Table lists 8 crystals of space group I-4m2 with Poisson's ratio, volume per atom and elastic constant C44, calculated with PET-OMat-S in UPET.

```
crystal     Poisson's ratio  volume per atom (Å³)  C44 (GPa)
CoNi2Cu               0.316                 11.02     113.93
HfFePdSi2             0.310                 14.63      76.78
CeFeCoP2              0.286                 14.93      54.37
TiAgRu2               0.357                 14.98      95.11
NiPtGe                0.403                 15.44      42.57
Zn4CdSe3S2            0.305                 23.32      34.31
Ge4Sn                 0.228                 26.37      43.23
In2BSb2As             0.302                 27.60      34.51
```

Range of volume per atom: from 11.02 Å³ for CoNi2Cu to 27.60 Å³ for In2BSb2As. Where the volume per atom is larger, the elastic constant C44 is mostly lower. TiAgRu2 vs HfFePdSi2: the volume per atom of TiAgRu2 is larger (14.98 Å³ vs 14.63 Å³), its elastic constant C44 higher (95.11 GPa vs 76.78 GPa). Contrary to the trend.